Substitution energy, maximum atomic spin moment and gap between filled and empty levels for a set of antimony-doped crystals

The table lists substitution energy, maximum atomic spin moment and gap between filled and empty levels for 11 antimony-doped crystals, calculated with r2SCAN in VASP.

| crystal | crystal structure | defect | substitution energy (eV) | max. spin moment of an atom (μB) | gap between filled and empty levels (eV) |
|---|---|---|---|---|---|
| HgS | P3_221 | Sb-doped, cell of 24 atoms | 1.340 | 0.29 | 0.48 |
| MgCdTe2 | P3m1 | Sb-doped, cell of 36 atoms | 2.015 | 0.19 | 0.00 |
| HfGe5N8 | I-4 | Sb-doped, cell of 28 atoms | 2.376 | 0.15 | 0.00 |
| ZnCdTe2 | Cm | Sb-doped, cell of 32 atoms | 2.516 | 0.29 | 0.61 |
| CdAg2SiS4 | Pmn2_1 | Sb-doped, cell of 32 atoms | 2.647 | 0.19 | 0.27 |
| Mg3ZnGe2O8 | R-3m | Sb-doped, cell of 28 atoms | 2.649 | 0.18 | 0.00 |
| Ge2SiN4 | I-42d | Sb-doped, cell of 28 atoms | 3.572 | 0.18 | 0.00 |
| MgSe | wurtzite | Sb-doped, cell of 48 atoms | 3.676 | 0.28 | 0.71 |
| Mg2Zn3S5 | R3m | Sb-doped, cell of 40 atoms | 5.285 | 0.27 | 0.00 |
| ZnSiN2 | Pna2_1 | Sb-doped, cell of 32 atoms | 6.551 | 0.19 | 0.28 |
| Si3GeO8 | C2 | Sb-doped, cell of 48 atoms | 6.774 | 0.23 | 1.27 |

A larger maximum atomic spin moment mostly goes with a larger gap between filled and empty levels in this table. The tendency does not hold for Sb-doped HgS compared with Sb-doped Si3GeO8. With maximum atomic spin moment values of 0.29 μB and 0.23 μB, their gaps between filled and empty levels are 0.48 eV and 1.27 eV, so the gap between filled and empty levels of Sb-doped HgS is smaller.

Each defect is neutral, and the reference for its energy is the pure elements with which atoms are exchanged.